Results for crystals of space group I4/mmm: densities of states near the Fermi level

Using GPAW 26.7.0, PBE calculations were carried out for 11 crystals of space group I4/mmm. The table holds their calculated densities of states near the Fermi level. All structures were taken from prior relaxations with PBEsol. Mean atomic masses were taken from the chemical formulas, not from the calculations. Not all of these crystals are necessarily obtainable in practice, and some are purely hypothetical. Calculations of this kind did not settle that question.

<table>
<tr><th>crystal</th><th>DOS within 0.2 eV of the Fermi level (states/eV per atom)</th><th>mean atomic mass (u)</th></tr>
<tr><td>Cu3Au5</td><td>0.28</td><td>147</td></tr>
<tr><td>Hg4CI4</td><td>0.35</td><td>147</td></tr>
<tr><td>CaHg2Sb2</td><td>0.48</td><td>137</td></tr>
<tr><td>CsZr2As2</td><td>0.56</td><td>93</td></tr>
<tr><td>InCd2SbO2</td><td>0.14</td><td>82</td></tr>
<tr><td>InCd2AsO2</td><td>0.12</td><td>74</td></tr>
<tr><td>YRu2P2</td><td>0.38</td><td>71</td></tr>
<tr><td>HfCo2Si2</td><td>0.50</td><td>71</td></tr>
<tr><td>InCd2PO2</td><td>0.11</td><td>67</td></tr>
<tr><td>ZrAl3</td><td>0.27</td><td>43</td></tr>
<tr><td>TiH2</td><td>0.38</td><td>17</td></tr>
</table>

Across the entries, the density of states near the Fermi level and the mean atomic mass varied without a clear pattern between them. Of all entries, CsZr2As2 gave the highest density of states near the Fermi level (0.56 states/eV per atom) and InCd2PO2 the lowest (0.11 states/eV per atom).